Using Elk, I obtained the minimum direct gaps of 13 crystals that contain sulfur at the WC level. These calculated values are listed in the table. I took the crystal structures from earlier relaxations performed with r2SCAN. I obtained the mean atomic mass from the chemical formula alone, not from the calculations.

<table>
<tr><th>crystal</th><th>structure</th><th>minimum direct gap (eV)</th><th>mean atomic mass (u)</th></tr>
<tr><td>Be4SeS3</td><td>P-43m</td><td>2.51</td><td>26.4</td></tr>
<tr><td>SiS2</td><td>I-42d</td><td>3.22</td><td>30.7</td></tr>
<tr><td>Cu2S</td><td>Pn-3m</td><td>1.42</td><td>53.1</td></tr>
<tr><td>YCuS2</td><td>P-4m2</td><td>1.55</td><td>54.1</td></tr>
<tr><td>Zn4SeS3</td><td>P-43m</td><td>1.69</td><td>54.6</td></tr>
<tr><td>BeCdSeS</td><td>Pmm2</td><td>1.39</td><td>58.1</td></tr>
<tr><td>CuSiSbS</td><td>R3m</td><td>0.86</td><td>61.4</td></tr>
<tr><td>La2SO2</td><td>P-3m1</td><td>3.06</td><td>68.4</td></tr>
<tr><td>Sn2SeS3</td><td>R-3m</td><td>0.71</td><td>68.8</td></tr>
<tr><td>MgPbS2</td><td>P3m1</td><td>1.62</td><td>73.9</td></tr>
<tr><td>Cd4SeS3</td><td>P-43m</td><td>0.76</td><td>78.1</td></tr>
<tr><td>PtS</td><td>P4_2/mmc</td><td>0.38</td><td>113.6</td></tr>
<tr><td>Pb2SeS</td><td>P3m1</td><td>0.94</td><td>131.4</td></tr>
</table>

As a rule, though not without exception, a crystal with a higher mean atomic mass has a smaller minimum direct gap here. This does not hold for La2SO2 and Cu2S. Although La2SO2 has the higher mean atomic mass (68.4 u against 53.1 u), its minimum direct gap (3.06 eV) is larger than that of Cu2S (1.42 eV). I also find the opposite behaviour for MgPbS2 and BeCdSeS, where the higher mean atomic mass belongs to MgPbS2 (73.9 u, compared with 58.1 u for BeCdSeS) but the minimum direct gap of MgPbS2, 1.62 eV, is larger than the 1.39 eV obtained for BeCdSeS. The calculated minimum direct gap is smallest for PtS, with 0.38 eV, and largest for SiS2, with 3.22 eV.